**Calculated Fermi velocity, Drude plasma energy and mean nearest-neighbour distance for crystals that contain gold**

Using the unnamed code at the r2SCAN level, we have calculated the Fermi velocity, Drude plasma energy and mean nearest-neighbour distance of 12 crystals that contain gold, and the table below sets them side by side.

| crystal | structure | mean Fermi velocity (×10⁵ m/s) | Drude plasma energy (eV) | mean nearest-neighbour distance (Å) |
|---|---|---|---|---|
| InCuAu2 | I4/mmm | 13.95 | 9.0 | 2.84 |
| InAu3 | Pmm2 | 12.34 | 7.7 | 2.87 |
| Cu2AgAu | I4/mmm | 11.69 | 8.5 | 2.68 |
| Ag2AuSn | P3m1 | 11.13 | 8.2 | 2.90 |
| ZnAu3 | Cmmm | 9.79 | 7.7 | 2.82 |
| Au3Pd | Pmm2 | 9.44 | 6.8 | 2.83 |
| Al2CuAu | P3m1 | 8.90 | 6.7 | 2.61 |
| Au2Pt | Immm | 8.45 | 6.8 | 2.85 |
| InNiAu2 | P4/mmm | 5.60 | 6.0 | 2.85 |
| NiAuPdSn | P3m1 | 5.12 | 4.8 | 2.52 |
| TaAu2 | I4/mmm | 4.22 | 4.3 | 2.82 |
| AuPt2 | I4/mmm | 3.72 | 6.3 | 2.78 |

The Fermi velocity ranges from 3.72 ×10⁵ m/s for AuPt2 up to 13.95 ×10⁵ m/s for InCuAu2. We can see a general tendency here: where the Drude plasma energy is higher, the Fermi velocity is mostly higher as well. The tendency does not hold for AuPt2 and NiAuPdSn. With a higher Drude plasma energy (6.3 eV against 4.8 eV), AuPt2 still has a lower Fermi velocity (3.72 ×10⁵ m/s against 5.12 ×10⁵ m/s). The 3 crystals that contain copper have a mean Fermi velocity of 11.51 ×10⁵ m/s, while the remaining ones average 7.76 ×10⁵ m/s.